Formation energy, elastic constant C11 and longitudinal speed of sound of crystals of space group P-43m

For 11 crystals of space group P-43m, we collect here the formation energy, elastic constant C11 and longitudinal speed of sound as obtained from MACE-MPA-0 calculations carried out in MACE 0.3.16.

| crystal | formation energy (eV/atom) | C11 (GPa) | longitudinal speed of sound (km/s) |
|---|---|---|---|
| NbCu3S4 | −0.61 | 89 | 4.25 |
| K4SeS4 | −0.68 | 32 | 3.56 |
| Ni4N | 0.22 | 191 | 4.87 |
| Mg4VN4 | −0.45 | 249 | 8.71 |
| Y2Mg3Bi4 | −0.28 | 60 | 2.98 |
| Ga3AlAs4 | −0.39 | 96 | 4.91 |
| ZnCd3S4 | −0.68 | 66 | 4.17 |
| Al4SbAs3 | −0.38 | 94 | 5.39 |
| Nb2Cd3Bi4 | 0.37 | 57 | 2.71 |
| In4As3P | −0.24 | 74 | 4.11 |
| Cu3BiS4 | −0.22 | 70 | 3.74 |

On the whole, the longitudinal speed of sound is higher where the elastic constant C11 is higher, although the trend is not strict. An example of an exception is provided by Ni4N and Al4SbAs3. The elastic constant C11 is higher for Ni4N (191 GPa) than for Al4SbAs3 (94 GPa), but the longitudinal speed of sound is lower for Ni4N, at 4.87 km/s against 5.39 km/s.